Crystals that contain carbon: elastic constant C12 and density

This brief covers 13 crystals that contain carbon. Their elastic constant C12 and density were calculated with PET-OMat-S, run in UPET.

| crystal | structure | C12 (GPa) | density (g/cm³) |
|---|---|---|---|
| ScVAlC | P-6m2 | 67.0 | 3.890 |
| Ge7C | P3m1 | 44.8 | 5.173 |
| Zr5VC4 | P-3m1 | 78.0 | 6.132 |
| GeSn3C2 | I-4m2 | 55.2 | 6.146 |
| TiNbCN | I4_1md | 133.7 | 6.511 |
| LiHgB2C2 | P-3m1 | 153.8 | 6.618 |
| Mn6Ni2CN | P4/mmm | 59.7 | 6.872 |
| Ti2Fe4SnC | P4/mmm | 146.0 | 7.854 |
| RuBC | P6_3mc | 174.3 | 8.059 |
| HfNb5CN5 | P4mm | 276.4 | 8.881 |
| TiTaNbC3 | I4mm | 203.6 | 9.009 |
| ZrHf2B2C | P3m1 | 116.5 | 9.708 |
| NbW3CN3 | P3m1 | 197.8 | 13.616 |

NbW3CN3 has the highest density (13.616 g/cm³), while ScVAlC has the lowest density (3.890 g/cm³). On the whole, the density rises with the elastic constant C12.

LiHgB2C2 and ZrHf2B2C run against this: LiHgB2C2 has the higher elastic constant C12 (153.8 GPa against 116.5 GPa), yet its density is lower, 6.618 g/cm³ against 9.708 g/cm³. The 4 crystals that contain niobium have a mean density of 9.504 g/cm³, against 6.717 g/cm³ for the others.